## Crystals of space group Imm2 that contain molybdenum: density and lattice parameter a

This table gives the density and lattice parameter a of 9 crystals of space group Imm2 that contain molybdenum. The figures were calculated, using rev-vdW-DF2 within CP2K 2026.2. The mean atomic mass is simply read off from the formula of each crystal, not obtained from the calculations. Calculations of this kind do not show whether all of these crystals can actually be made, and some of them exist only on paper.

| crystal | density (g/cm³) | a (Å) | mean atomic mass (u) |
|---|---|---|---|
| W3MoTe8 | 8.7 | 3.5854 | 139.02 |
| WMo3Te8 | 7.8 | 3.5857 | 124.37 |
| Ta2WMoSe8 | 8.1 | 3.3933 | 106.12 |
| Nb2WMoSe8 | 7.0 | 3.3979 | 91.45 |
| TiNbMo2 | 8.5 | 3.1884 | 83.17 |
| W3MoSe2S6 | 7.3 | 3.2125 | 83.15 |
| ReMo3S8 | 5.6 | 3.1722 | 60.88 |
| TaNbMo2S8 | 5.4 | 3.2460 | 60.19 |
| Mo3SnS8 | 4.8 | 3.2572 | 55.25 |

For the lattice parameter a, the extremes are WMo3Te8 (3.5857 Å) and ReMo3S8 (3.1722 Å), the former being the largest and the latter the smallest. The mean atomic mass and the lattice parameter a tend to rise together: a higher mean atomic mass mostly goes with a larger lattice parameter a.

Compare TiNbMo2 with Mo3SnS8. The mean atomic mass is 83.17 u for TiNbMo2 and 55.25 u for Mo3SnS8, so TiNbMo2 has the higher mean atomic mass, but its lattice parameter a is smaller: 3.1884 Å against 3.2572 Å. The mean lattice parameter a is 3.4350 Å among the 5 crystals that contain tungsten and 3.2160 Å among those that do not.